### Data on crystals of space group Pmma: mean nearest-neighbour distance, density and formation energy

For 14 crystals of space group Pmma, the mean nearest-neighbour distance, density and formation energy given here were obtained from PBE calculations carried out with SIESTA. The column of mean atomic masses is taken from the formulas and does not come from the calculations.

| crystal | mean nearest-neighbour distance (Å) | density (g/cm³) | formation energy (eV/atom) | mean atomic mass (u) |
|---|---|---|---|---|
| SiGe | 2.4220 | 3.724 | 0.02 | 50.4 |
| ZrTiO4 | 1.9999 | 4.266 | −3.28 | 33.8 |
| SiSn | 2.5565 | 4.328 | 0.16 | 73.4 |
| TaNbO4F2 | 1.9701 | 5.030 | −2.86 | 47.0 |
| InCu3O2 | 1.9622 | 5.799 | −0.35 | 56.2 |
| ZnCdGeO4 | 1.9859 | 6.043 | −1.36 | 44.9 |
| TaSbO5 | 1.9619 | 6.263 | −1.84 | 54.7 |
| TiTaSi4 | 2.5241 | 6.381 | −0.42 | 56.9 |
| ZrTiGe2 | 2.7277 | 6.515 | −0.51 | 71.1 |
| ZrTaSi4 | 2.5656 | 6.666 | −0.46 | 64.1 |
| TaNbSi4 | 2.5353 | 7.021 | −0.34 | 64.4 |
| ZnCdPbO4 | 2.1030 | 7.418 | −1.11 | 64.1 |
| HfTaSi4 | 2.5597 | 8.272 | −0.41 | 78.6 |
| TaWSi4 | 2.6321 | 9.098 | −0.12 | 79.5 |

The mean nearest-neighbour distance ranges from 1.9619 Å for TaSbO5 up to 2.7277 Å for ZrTiGe2. The mean nearest-neighbour distance and the mean atomic mass tend to rise together: where the mean nearest-neighbour distance is larger, the mean atomic mass is mostly higher too.

The tendency does not hold for every pair. ZrTiO4 has the larger mean nearest-neighbour distance (1.9999 Å against 1.9619 Å for TaSbO5), yet its mean atomic mass of 33.8 u is lower than that of TaSbO5, at 54.7 u. Along the series TiTaSi4 2.5241 Å, ZrTaSi4 2.5656 Å, HfTaSi4 2.5597 Å, the mean nearest-neighbour distance does not change in one direction all the way.